This memo covers 12 crystals of two elements. Their minimum direct gaps were calculated with VASP using mTASK, and the results are tabulated below. All structures were first relaxed at the r2SCAN+rVV10 level. The mean atomic mass is derived from the formula, not from the calculations.

<table>
<tr><th>crystal</th><th>structure</th><th>minimum direct gap (eV)</th><th>mean atomic mass (u)</th></tr>
<tr><td>BN</td><td>P6_3/mmc</td><td>6.744</td><td>12.4</td></tr>
<tr><td>BN</td><td>R3m</td><td>6.828</td><td>12.4</td></tr>
<tr><td>CO2</td><td>rutile</td><td>10.133</td><td>14.7</td></tr>
<tr><td>BS</td><td>R-3m</td><td>4.111</td><td>21.4</td></tr>
<tr><td>AlS</td><td>R-3m</td><td>3.752</td><td>29.5</td></tr>
<tr><td>InS</td><td>R-3m</td><td>2.167</td><td>73.4</td></tr>
<tr><td>PbO</td><td>P4/nmm</td><td>3.582</td><td>111.6</td></tr>
<tr><td>WSe2</td><td>P6_3/mmc</td><td>1.697</td><td>113.9</td></tr>
<tr><td>MoTe2</td><td>P-6m2</td><td>1.179</td><td>117.0</td></tr>
<tr><td>MoTe2</td><td>P6_3/mmc</td><td>1.157</td><td>117.0</td></tr>
<tr><td>MoTe2</td><td>P6_3mc</td><td>1.178</td><td>117.0</td></tr>
<tr><td>MoTe2</td><td>R3m</td><td>1.216</td><td>117.0</td></tr>
</table>

Crystals whose mean atomic mass is higher mostly show a smaller minimum direct gap. CO2 and BN (P6_3/mmc) are an exception: the mean atomic mass of CO2 is higher (14.7 u against 12.4 u), but its minimum direct gap of 10.133 eV is larger than that of BN (P6_3/mmc) (6.744 eV). The 4 crystals that contain molybdenum have a mean minimum direct gap of 1.183 eV, against 4.877 eV for the remainder.